# Substitution energy and density of states near the Fermi level of point defects in crystals that contain sulfur

Below are the substitution energy and density of states near the Fermi level of 6 point defects in crystals that contain sulfur. We calculated them with LDA, using VASP.

```
crystal,crystal structure,defect,substitution energy (eV),DOS within 0.4 eV of the Fermi level (states/eV per atom)
ZrS,P4/nmm,"Te-doped, cell of 32 atoms",2.45,0.6
Ti2SeS,Pmm2,"Br-doped, +1.2% biaxial strain in the (010) plane, cell of 32 atoms",1.91,0.4
CuS2,Pa-3,"Br-doped, cell of 24 atoms",0.67,0.5
CdCoSb2S2,Pm,"Se-doped, cell of 24 atoms",0.38,0.4
Hg2TeS,R3m,"Li-doped, cell of 28 atoms",-1.60,0.1
CuC2S2N2,–,"Fe-doped, sheet, cell of 35 atoms",-1.61,0.3
```

The highest density of states near the Fermi level belongs to Te-doped ZrS, with 0.6 states/eV per atom. The lowest density of states near the Fermi level belongs to Li-doped Hg2TeS, with 0.1 states/eV per atom. On the whole, a crystal with a higher substitution energy also has a higher density of states near the Fermi level. This is a tendency, not a law. Br-doped Ti2SeS and Br-doped CuS2 break the pattern. With 1.91 eV against 0.67 eV, Br-doped Ti2SeS has the higher substitution energy. Its density of states near the Fermi level of 0.4 states/eV per atom is lower than the 0.5 states/eV per atom of Br-doped CuS2.

The defects are neutral. Their energies are for atoms exchanged with the pure elements.